Crystals that contain germanium compared by Debye temperature, mean nearest-neighbour distance and Poisson's ratio

This entry covers 11 crystals that contain germanium. Their Debye temperature, mean nearest-neighbour distance and Poisson's ratio were calculated with PET-OMAD-S, using UPET. Mean atomic masses are taken from the formulas.

| crystal | structure | elastic Debye temperature (K) | mean nearest-neighbour distance (Å) | mean atomic mass (u) | Poisson's ratio |
|---|---|---|---|---|---|
| Cs2GeSnI6 | P4/m | 131.16 | 3.15 | 121.9 | 0.29 |
| NbGeO4 | I-4m2 | 443.12 | 1.97 | 38.3 | 0.35 |
| Ni4Si5Ge3 | P-43m | 361.33 | 2.37 | 49.4 | 0.36 |
| Ge2SeS | R-3m | 314.03 | 2.70 | 64.1 | 0.27 |
| Si4GeC | P-1 | 585.40 | 2.00 | 32.8 | 0.25 |
| TiNbGe4 | F222 | 463.19 | 2.62 | 71.9 | 0.21 |
| Si3Ge2SnN8 | Pm | 589.96 | 1.79 | 32.9 | 0.29 |
| MgZnGe2As4 | I-4 | 282.73 | 2.46 | 66.8 | 0.30 |
| Al3Ru4Ge | Im-3m | 483.78 | 2.57 | 69.7 | 0.29 |
| Si10GeC | Cm | 565.54 | 2.20 | 30.5 | 0.25 |
| LiBe2Ge2 | P4/nmm | 427.84 | 2.38 | 34.0 | 0.27 |

- The Debye temperature is highest for Si3Ge2SnN8, with 589.96 K. It is lowest for Cs2GeSnI6, with 131.16 K.
- Where the mean nearest-neighbour distance is larger, the Debye temperature is mostly lower.
- TiNbGe4 and Ni4Si5Ge3 do not fit the tendency. The mean nearest-neighbour distance is 2.62 Å for TiNbGe4 and 2.37 Å for Ni4Si5Ge3. The Debye temperature is 463.19 K for TiNbGe4 and 361.33 K for Ni4Si5Ge3, so the Debye temperature of TiNbGe4 is higher.
- Al3Ru4Ge and NbGeO4 form a further exception. Al3Ru4Ge has the larger mean nearest-neighbour distance, 2.57 Å against 1.97 Å, yet its Debye temperature is higher, 483.78 K against 443.12 K.
- Split the table into the 4 crystals that contain silicon and the rest. The mean Debye temperature is 525.56 K for the first group and 363.69 K for the second.